This table gives calculated lattice parameter a, density and Poisson's ratio of 8 crystals of the Cu3Au type that contain titanium. The calculations were done with PET-OMAD-S in UPET.

| crystal | a (Å) | density (g/cm³) | Poisson's ratio |
|---|---|---|---|
| TiRh3 | 3.7970 | 10.817 | 0.264 |
| TiIr3 | 3.8310 | 18.443 | 0.244 |
| TiZn3 | 3.8538 | 7.079 | 0.275 |
| TiPd3 | 3.8670 | 10.543 | 0.281 |
| TiAl3 | 3.9489 | 3.474 | 0.249 |
| Ti3Al | 4.0085 | 4.398 | 0.311 |
| Ti3Hg | 4.0752 | 8.445 | 0.366 |
| Hf3Ti | 4.3333 | 11.904 | 0.392 |

The Poisson's ratio ranges from 0.244 for TiIr3 to 0.392 for Hf3Ti. Crystals with higher Poisson's ratios mostly have larger lattice parameters a as well. The trend does not always hold. TiZn3 has a higher Poisson's ratio than TiAl3 (0.275 against 0.249), yet its lattice parameter a is smaller: 3.8538 Å compared with 3.9489 Å.